I calculated the change in volume per atom and density of states near the Fermi level of 13 iron-doped crystals that contain silicon with PBE, using the unnamed code, and put the results in the table below.

```
crystal	crystal structure	defect	change in volume (%)	DOS within 0.4 eV of the Fermi level (states/eV per atom)
NiPdSi	P-62m	Fe-doped, cell of 27 atoms	0.325	0.36
TiCoNiSi6	P3m1	Fe-doped, cell of 36 atoms	0.119	0.32
Co4RuSi10	Immm	Fe-doped, cell of 30 atoms	0.092	0.43
CoPtSi4	R-3m	Fe-doped, cell of 24 atoms	0.087	0.26
CoPtSi2	Pmc2_1	Fe-doped, cell of 32 atoms	-0.029	0.29
Co3NiSi8	I4/mmm	Fe-doped, cell of 48 atoms	-0.069	0.33
NiSi	Pnma	Fe-doped, cell of 32 atoms	-0.099	0.30
Ni5Pt3Si8	Pm	Fe-doped, cell of 32 atoms	-0.380	0.29
NiPdPt2Si4	Pm	Fe-doped, cell of 32 atoms	-0.426	0.28
CoNi3Si8	Cmmm	Fe-doped, cell of 24 atoms	-0.680	0.22
Pd4Pt2Si2Ge	Amm2	Fe-doped, cell of 36 atoms	-1.186	0.29
Co3RuSi3Ge	R3	Fe-doped, cell of 32 atoms	-1.231	0.54
Pt2Si3	P6_3/mmc	Fe-doped, cell of 30 atoms	-1.961	0.31
```

As far as I can tell, the change in volume per atom doesn't follow the density of states near the Fermi level here, in either direction. Fe-doped NiPdSi has the largest change in volume per atom in the table at 0.325 %, and Fe-doped Pt2Si3 has the smallest change in volume per atom at -1.961 %.